The table below lists 8 films that contain fluorine with their electron affinity, ionisation energy and minimum direct gap, all of them calculated with r2SCAN+rVV10 in the unnamed code.

```
crystal	crystal structure	film	electron affinity (eV)	ionisation energy (eV)	minimum direct gap (eV)
BaNiF6(11-20)	R-3m	3.7 Å	6.6	8.688	2.2
NaMgF3(001)	Pnma	10.7 Å	1.6	8.415	6.8
Cs2SiF6(110)	Fm-3m	12.5 Å	0.8	8.233	7.5
SrGeF6(110)	Fm-3m	8.9 Å	2.6	8.099	5.5
CaClF(11-20)	P6_3/mmc	7.9 Å	1.2	7.348	6.1
CaF2(110)	fluorite	20.7 Å	0.6	7.073	6.5
Cs3AlF6(110)	Fm-3m	6.5 Å	0.9	6.625	5.7
Cs2PtBr4F2(110)	–	8 Å, F at the surface	4.1	6.071	1.9
```

If you run down the column, Cs2SiF6(110) has the largest minimum direct gap at 7.5 eV, and Cs2PtBr4F2(110) has the smallest at 1.9 eV. Looking across the table, a larger minimum direct gap tends to come with a smaller electron affinity. The tendency does not hold for every pair. NaMgF3(001) has the larger minimum direct gap (6.8 eV against 5.7 eV for Cs3AlF6(110)), yet its electron affinity of 1.6 eV is larger than that of Cs3AlF6(110), at 0.9 eV.